The table gives calculated values of the defect formation energy and density of states near the Fermi level for 15 oxygen interstitials. The calculations were done in the unnamed plane-wave code with PBE.

| crystal | crystal structure | defect | defect formation energy (eV) | DOS within 0.4 eV of the Fermi level (states/eV per atom) |
|---|---|---|---|---|
| Ti2C | Fd-3m | O interstitial, cell of 25 atoms | -5.668 | 0.517 |
| Cu3Se2 | P-42_1m | O interstitial, cell of 31 atoms | 0.077 | 0.547 |
| ZnPb | CsCl type | O interstitial, cell of 33 atoms | -1.884 | 0.449 |
| CuO | P4_2/mmc | O interstitial, cell of 33 atoms | 1.697 | 0.531 |
| LaPd2Ge2 | I4/mmm | O interstitial, cell of 26 atoms | -1.917 | 0.531 |
| Li3Al2Pd3 | Pmm2 | O interstitial, cell of 33 atoms | -4.439 | 0.363 |
| W2B | I4/mcm | O interstitial, −2% biaxial strain in the (001) plane, cell of 25 atoms | 1.660 | 0.506 |
| CaRh2 | cubic Laves | O interstitial, cell of 25 atoms | -1.262 | 0.874 |
| Hf3CN2 | I4/mmm | O interstitial, cell of 31 atoms | 0.389 | 0.213 |
| TiAlIr2 | P4/mmm | O interstitial, cell of 33 atoms | -0.155 | 0.389 |
| LaAs | rock salt | O interstitial, cell of 33 atoms | -2.179 | 0.130 |
| NbW | Cmmm | O interstitial, cell of 33 atoms | -1.438 | 0.602 |
| Zn3Al5Au4 | P-42m | O interstitial, cell of 25 atoms | -2.062 | 0.324 |
| WB | I4_1/amd | O interstitial, cell of 33 atoms | 2.330 | 0.310 |
| Al2Mo | P4/mmm | O interstitial, cell of 37 atoms | -2.958 | 0.420 |

The highest defect formation energy is found for the O interstitial in WB and the lowest for the O interstitial in Ti2C, with values of 2.330 eV and -5.668 eV. No clear tendency links the density of states near the Fermi level to the defect formation energy in these results. A mean defect formation energy of 0.851 eV is found for the 3 crystals that contain tungsten, while the other crystals have a mean of -1.697 eV.